Each row is one of 6 films with (110) faces that contain nickel, with its mean nearest-neighbour distance, net spin moment per atom and surface energy as calculated with PBEsol in VASP 6.6.1.

| crystal | crystal structure | film | mean nearest-neighbour distance (Å) | net moment per atom (μB) | surface energy (J/m²) |
|---|---|---|---|---|---|
| Fe2NiSi(110) | F-43m | 7.9 Å | 2.372 | 1.173 | 2.208 |
| MnInNi2(110) | Heusler | 4.2 Å | 2.467 | 1.135 | 1.529 |
| Fe2NiPt(110) | Pmmm | 6.4 Å | 2.480 | 1.688 | 2.217 |
| Ni(110) | fcc | 9.8 Å | 2.381 | 0.654 | 2.681 |
| FeCoNi2(110) | P4mm | 5.2 Å | 2.413 | 1.463 | 2.753 |
| FeNiB2(110) | Amm2 | 6.2 Å | 1.910 | 0.113 | 2.336 |

As a rough rule in this table, a larger net spin moment per atom goes along with a larger mean nearest-neighbour distance, with some exceptions. Take Fe2NiSi(110) and MnInNi2(110), though. The net spin moment per atom of Fe2NiSi(110) is larger, 1.173 μB to 1.135 μB, but its mean nearest-neighbour distance, at 2.372 Å, is smaller than the 2.467 Å of MnInNi2(110). If we look down the net spin moment per atom column, Fe2NiPt(110) has the largest net spin moment per atom, 1.688 μB, while FeNiB2(110) has the smallest net spin moment per atom, 0.113 μB.